Below are formation energy and volume per atom of 7 crystals of space group P2_1/m, calculated with PBE using VASP. Volumes calculated with PBE are usually a little above measured ones, so densities end up a little low.

```
crystal,formation energy (eV/atom),volume per atom (Å³)
Dy3V3In,0.22,23.1
HfInFe,-0.05,18.1
BaNi2Sn2,-0.38,22.3
VNiPt2,-0.39,13.8
CoNi2IrSi4,-0.56,12.8
Hf3CoPd2Si3,-0.93,15.7
HfTi2N3,-1.73,10.4
```

Crystals with a larger volume per atom mostly have a higher formation energy too. An exception: BaNi2Sn2 has a larger volume per atom than HfInFe (22.3 Å³, 18.1 Å³), and still its formation energy is lower (−0.38 eV/atom, −0.05 eV/atom).